The mean nearest-neighbour distance, density and band gap given here for 16 crystals of space group Fd-3m are results of LAK calculations run in VASP 6.6.1. The mean atomic mass is not a result of the calculations but follows from the formula.

| crystal | mean nearest-neighbour distance (Å) | density (g/cm³) | mean atomic mass (u) | band gap (eV) |
|---|---|---|---|---|
| PbS2 | 2.713 | 5.5 | 90.44 | 0.59 |
| Sn2Bi2O7 | 2.142 | 8.3 | 69.76 | 3.35 |
| Rh2Bi2O7 | 2.089 | 8.7 | 66.89 | 0.00 |
| Ru2Bi2O7 | 2.082 | 8.6 | 66.55 | 0.00 |
| SnS2 | 2.585 | 4.2 | 60.94 | 1.85 |
| Sn3N4 | 2.133 | 7.3 | 58.88 | 1.14 |
| KTaO3 | 2.146 | 5.9 | 53.61 | 3.54 |
| ZrS2 | 2.589 | 3.5 | 51.78 | 1.05 |
| NaTaO3 | 2.118 | 5.8 | 50.39 | 2.97 |
| CsAlO2 | 2.171 | 4.7 | 47.97 | 5.44 |
| LiTaO3 | 2.109 | 5.6 | 47.18 | 3.03 |
| Ge3N4 | 1.944 | 6.4 | 39.13 | 2.76 |
| GeO2 | 1.720 | 2.8 | 34.88 | 3.83 |
| TiO2 | 1.821 | 1.8 | 26.62 | 3.86 |
| Si3N4 | 1.805 | 4.0 | 20.04 | 4.42 |
| SiO2 | 1.600 | 2.0 | 20.03 | 5.57 |

As a tendency, the mean nearest-neighbour distance increases with the mean atomic mass. Rh2Bi2O7 has a higher mean atomic mass than CsAlO2, 66.89 u against 47.97 u. Its mean nearest-neighbour distance is nevertheless smaller, 2.089 Å against 2.171 Å. A similar exception appears for Sn2Bi2O7 relative to ZrS2. Its mean atomic mass is higher (69.76 u against 51.78 u), while its mean nearest-neighbour distance is smaller (2.142 Å against 2.589 Å). The series Si3N4 1.805 Å, Ge3N4 1.944 Å, Sn3N4 2.133 Å shows a mean nearest-neighbour distance that rises with every step down the group. Of all entries, PbS2 has the largest mean nearest-neighbour distance (2.713 Å) and SiO2 the smallest mean nearest-neighbour distance (1.600 Å).